Computed data for films that contain copper: surface energy, work function and mean nearest-neighbour distance

All values in the table were calculated with PBEsol in VASP and give the surface energy, work function and mean nearest-neighbour distance of 17 films that contain copper.

```
crystal          crystal structure    film  surface energy (J/m²)  work function (eV)  mean nearest-neighbour distance (Å)
CuF2(010)                   P2_1/c  11.6 Å                  0.517               7.272                                 1.90
MgCuSe2(100)                Pmn2_1   8.0 Å                  0.368               5.826                                 2.38
NiCu(11-20)                WC type   6.2 Å                  2.322               4.649                                 2.38
NiCu3(010)                    C2/m   3.8 Å                  2.107               4.587                                 2.40
Ni2Cu3(110)                 I4/mmm   7.0 Å                  2.167               4.891                                 2.43
Ni2Cu5(100)                   C2/m   8.2 Å                  2.062               4.698                                 2.44
Al4CuPt(101)                P4/mmm   6.7 Å                  1.302               4.270                                 2.46
NiCu5(100)                    C2/m  11.3 Å                  1.924               4.603                                 2.46
Al2Cu(101)                  I4/mcm   3.8 Å                  1.355               4.540                                 2.47
CuIr(11-20)                WC type   5.3 Å                  2.556               5.159                                 2.50
AlCu2Ag2(11-20)                R3m   5.6 Å                  1.252               4.243                                 2.51
AlCuAg2(11-20)                P3m1   5.7 Å                  1.262               4.219                                 2.52
CuPt(11-20)                   R-3m   6.8 Å                  2.219               4.739                                 2.56
Cu3AuSn4(10-10)              P-3m1   7.2 Å                  0.910               4.282                                 2.57
MgCuSn(110)           half-Heusler   6.5 Å                  1.024               4.212                                 2.62
CuAuSn2(010)                  Imm2  15.7 Å                  1.185               4.525                                 2.63
CuAuSn8(010)                  C222  17.4 Å                  0.454               4.069                                 2.74
```

Crystals with a larger work function tend to have a smaller mean nearest-neighbour distance. Compared with NiCu3(010), CuIr(11-20) has the larger work function (5.159 eV against 4.587 eV), yet its mean nearest-neighbour distance is larger, at 2.50 Å against 2.40 Å. In the table, the largest work function belongs to CuF2(010) (7.272 eV) and the smallest work function to CuAuSn8(010) (4.069 eV).